### Computed density and minimum direct gap for crystals that contain nitrogen

Take 14 crystals that contain nitrogen. Their density and minimum direct gap, as listed below, were obtained from rVV10 calculations in Quantum ESPRESSO 7.5. The mean atomic mass is not a calculated result. It follows directly from the formula.

```
crystal            mean atomic mass (u)  density (g/cm³)  minimum direct gap (eV)
SrZn2N2 (P-3m1)                    49.3             5.84                     0.36
ScInN2 (R-3m)                      46.9             6.27                     2.14
GaN (Fmm2)                         41.9             4.88                     1.44
Al2GaInN4 (P-42m)                  36.8             4.97                     1.62
AlGa2N3 (P3m1)                     34.7             4.98                     1.98
ScAl2InN4 (P-42m)                  33.7             4.32                     2.36
ScAlN2 (R-3m)                      25.0             4.08                     2.61
AlN (rock salt)                    20.5             3.94                     5.17
AlB2PN2 (Cm)                       17.9             2.17                     1.65
BN (Fmm2)                          12.4             2.25                     4.53
BN (wurtzite)                      12.4             3.40                     8.24
BN (rock salt)                     12.4             3.72                     5.75
H5C4SNO4 (P-1)                     10.9             1.84                     3.52
H3C8N2O2 (P2_1)                    10.6             1.70                     1.34
```

Now compare the density with the mean atomic mass. Crystals whose density is higher mostly have a higher mean atomic mass too. This is a tendency, not a strict rule. Not every pair follows this. For AlGa2N3, the density is 4.98 g/cm³, above the 4.88 g/cm³ of GaN. But the mean atomic mass of AlGa2N3 is 34.7 u, which is lower than the 41.9 u of GaN. Density is just mean atomic mass divided by volume per atom. The units are u and Å³. Multiplying by 1.6605 turns this into g/cm³. ScInN2 has the highest density here, 6.27 g/cm³. H3C8N2O2 has the lowest, 1.70 g/cm³. These numbers do not show which crystals can actually be made. A few of them exist only on paper.